The table below lists the Drude plasma energy, elastic constant C11 and elastic constant C33 of 8 crystals of space group P3m1 that contain copper. All values were calculated with PBEsol in VASP.

| crystal | Drude plasma energy (eV) | C11 (GPa) | C33 (GPa) |
|---|---|---|---|
| InCu2Au | 6.65 | 142.7 | 167.6 |
| AlNiCu | 5.91 | 230.8 | 300.3 |
| AlCuAgIr | 6.18 | 283.0 | 295.4 |
| AlCuIr | 5.61 | 330.4 | 355.0 |
| GaCuAg | 8.48 | 150.6 | 192.0 |
| Al3NiCu | 5.71 | 237.2 | 292.3 |
| AlCoCu | 4.91 | 244.5 | 284.8 |
| Al3CuAg | 6.05 | 152.0 | 177.8 |

The elastic constant C11 and the Drude plasma energy tend to move in opposite directions. AlCuAgIr and AlNiCu run against this tendency. AlCuAgIr has the higher elastic constant C11 (283.0 GPa against 230.8 GPa), yet its Drude plasma energy is higher (6.18 eV against 5.91 eV). The Drude plasma energy ranges from 4.91 eV for AlCoCu to 8.48 eV for GaCuAg. GaCuAg and Al3CuAg have nearly the same elastic constant C11, at 150.6 GPa and 152.0 GPa. Their Drude plasma energies, however, differ clearly: 8.48 eV and 6.05 eV. Among the 3 entries that contain silver, the mean Drude plasma energy is 6.90 eV. Among the other entries, it is 5.76 eV.